### Films with (100) faces that contain oxygen: calculated electron affinity, mean nearest-neighbour distance, ionisation energy and surface energy

For 14 films with (100) faces that contain oxygen, the electron affinity, mean nearest-neighbour distance, ionisation energy and surface energy were calculated with PBE, using GPAW, and are summarised in the table.

```
crystal         crystal structure    film  electron affinity (eV)  mean nearest-neighbour distance (Å)  ionisation energy (eV)  surface energy (J/m²)
CaLaAlO4(100)                I4mm   7.5 Å                     1.7                               2.0265                   4.843                    1.1
ZrHfO4(100)                 I-4m2   6.0 Å                     2.8                               1.9967                   6.449                    0.9
YZnAsO(100)                P4/nmm   4.0 Å                     3.2                               2.2769                   4.213                    0.7
Sr2HfSnO6(100)               I4/m  11.5 Å                     3.3                               2.1374                   6.002                    1.1
Na2HgO2(100)               I4/mmm   5.2 Å                     3.3                               2.0684                   3.421                    0.6
ZrO2(100)                  Pca2_1   5.3 Å                     3.5                               2.0112                   7.272                    1.0
InCu3O2(100)                   P2   4.6 Å                     3.5                               1.9314                   4.419                    0.4
HfO2(100)                P4_2/mnm  12.1 Å                     3.8                               2.0423                   7.708                    1.2
YNbO4(100)                   P2_1  10.4 Å                     3.8                               1.9885                   6.775                    0.8
SiGeN2O(100)                 P2_1   9.7 Å                     4.1                               1.6997                   6.758                    1.6
CdSO4(100)                 Pmn2_1   6.6 Å                     4.8                               1.6184                   7.620                    0.3
GeSnO4(100)               P-42_1m   4.7 Å                     5.9                               1.8259                   8.338                    0.7
SnO2(100)                  rutile   9.6 Å                     6.5                               2.0513                   8.023                    1.1
ZrGeO4(100)                  Cmmm   9.9 Å                     7.0                               1.9249                   7.505                    0.8
```

The largest electron affinity in the table is found for ZrGeO4(100) (7.0 eV), the smallest for CaLaAlO4(100) (1.7 eV). The ionisation energy and the electron affinity tend to rise together, with a higher ionisation energy usually accompanied by a larger electron affinity.

An exception is seen for CaLaAlO4(100) and Na2HgO2(100): CaLaAlO4(100) has the higher ionisation energy of the two (4.843 eV against 3.421 eV), yet its electron affinity is smaller (1.7 eV against 3.3 eV). Nearly equal values of the ionisation energy are found for CdSO4(100) and ZrGeO4(100) (7.620 eV, 7.505 eV), but the electron affinity is clearly different (4.8 eV against 7.0 eV). Among the 3 crystals that contain germanium, the electron affinity averages 5.7 eV, against 3.7 eV among the others.